# The formation energy, mean nearest-neighbour distance and density of crystals of space group Amm2 that contain indium

We calculated the formation energy, mean nearest-neighbour distance and density for 16 crystals of space group Amm2 that contain indium with PBEsol in VASP, and the results are listed below. Unlike the other columns, the mean atomic mass is not calculated from the crystal structure but from the formula alone.

```
crystal       mean atomic mass (u)  formation energy (eV/atom)  mean nearest-neighbour distance (Å)  density (g/cm³)
In7Au4Sb                       143                     −0.2190                               2.8279            10.02
Ti2In3Au3                      129                     −0.2184                               2.8427            11.70
In12FeOs3                      125                      0.0219                               2.6373             9.51
In3Ag5                         110                     −0.0471                               2.9008             9.86
AlIn3BiAs3                     101                     −0.1058                               2.6215             5.76
InBi3Se2O4                      96                     −1.0420                               2.4290             9.03
InAgSe2                         95                     −0.3006                               2.5807             5.74
In2Cu3Ag                        88                      0.0502                               2.6580             9.39
Ga4In4TeSe6S                    86                     −0.4443                               2.5928             5.74
Ga2In2SbP3                      73                     −0.1796                               2.4633             4.90
AlGa2InAs4                      73                     −0.2937                               2.4756             5.01
GaIn3AsN3                       66                     −0.0191                               2.1235             6.44
GaInP2                          62                     −0.2763                               2.4097             4.52
ScInN2                          47                     −0.9224                               2.2452             6.54
Al11In                          34                      0.0526                               2.8180             3.34
Sc2Al3InN6                      31                     −1.2048                               2.0483             5.04
```

The largest mean nearest-neighbour distance belongs to In3Ag5 (2.9008 Å), and the smallest to Sc2Al3InN6 (2.0483 Å). Crystals with a larger mean nearest-neighbour distance mostly have a higher mean atomic mass as well. Al11In and InBi3Se2O4 go against this. With 2.8180 Å, Al11In has the larger mean nearest-neighbour distance (for InBi3Se2O4 it is 2.4290 Å), but the mean atomic mass of Al11In, 34 u, is lower than that of InBi3Se2O4, 96 u. In7Au4Sb and Al11In have nearly the same mean nearest-neighbour distance (2.8279 Å and 2.8180 Å), but clearly different values of the mean atomic mass: 143 u and 34 u. One caution: these calculations can't show whether every crystal here can be made. Some are only known on paper.